We calculated lattice parameter a, minimum optical phonon frequency and maximum zone-centre phonon frequency without LO shift for 7 crystals with the cubic perovskite structure with PBE, using Quantum ESPRESSO 7.5. The table gives the results.

| crystal | a (Å) | min. optical phonon at Γ (cm⁻¹) | max. phonon at Γ, no LO shift (cm⁻¹) |
|---|---|---|---|
| CsMgF3 | 4.251 | 140.5 | 287.6 |
| CsHgF3 | 4.671 | 54.8 | 313.0 |
| RbZnF3 | 4.186 | 111.8 | 337.9 |
| MgAgF3 | 3.986 | 53.8 | 486.2 |
| SrNbO3 | 4.062 | 84.9 | 580.9 |
| HfGeO3 | 4.097 | -222.6 | 614.7 |
| KNbH3 | 3.979 | 176.2 | 1313.3 |

The lattice parameter a ranges from 3.979 Å for KNbH3 to 4.671 Å for CsHgF3. In most cases, the lattice parameter a decreases as the maximum zone-centre phonon frequency without LO shift increases.

An exception: the maximum zone-centre phonon frequency without LO shift of HfGeO3 is higher than that of MgAgF3 (614.7 cm⁻¹ against 486.2 cm⁻¹), whereas its lattice parameter a is larger (4.097 Å against 3.986 Å). Averaged over the 4 crystals that contain fluorine, the lattice parameter a is 4.274 Å. For the rest it is 4.046 Å. Where the table gives a negative phonon frequency, the frequency is imaginary and the structure is not stable in this form.